A comparison of outward shift of the neighbours, maximum gap near the Fermi level and maximum shift of a host atom across point defects in crystals that contain hafnium

For 6 point defects in crystals that contain hafnium, the outward shift of the neighbours, maximum gap near the Fermi level and maximum shift of a host atom were calculated with PBE, using GPAW 26.7.0, and the results are collected in the following table.

| crystal | crystal structure | defect | mean outward shift of neighbours (Å) | max. gap near the Fermi level (eV) | max. shift of a host atom (Å) |
|---|---|---|---|---|---|
| ZrHfSi2O8 | I-4 | Hf-on-Si antisite (site 2 of 2), cell of 24 atoms | 0.3 | 4.377 | 0.3 |
| HfSiO4 | F-43m | Si-on-Hf antisite, cell of 24 atoms | -0.3 | 4.325 | 0.3 |
| Zr2HfTiO8 | I-42m | Ti-on-Zr antisite, cell of 24 atoms | -0.2 | 3.114 | 0.2 |
| ZrHf3O8 | I-42m | Hf vacancy (site 2 of 2), cell of 23 atoms | 0.1 | 3.747 | 0.2 |
| HfO2 | – | O vacancy, sheet, cell of 35 atoms | 0.0 | 3.172 | 0.1 |
| Hf3Se2S4 | – | S-on-Se antisite (site 1 of 2), sheet, cell of 27 atoms | 0.0 | 1.024 | 0.0 |

The maximum gap near the Fermi level is largest for the Hf-on-Si antisite in ZrHfSi2O8, at 4.377 eV, and smallest for the S-on-Se antisite in Hf3Se2S4, at 1.024 eV. The table shows a broad tendency for the maximum gap near the Fermi level to follow the maximum shift of a host atom: where the maximum shift of a host atom is larger, the maximum gap near the Fermi level is usually larger too. The Ti-on-Zr antisite in Zr2HfTiO8 departs from this trend. Its maximum shift of a host atom is larger than that of the O vacancy in HfO2 (0.2 Å against 0.1 Å), yet its maximum gap near the Fermi level is smaller (3.114 eV against 3.172 eV).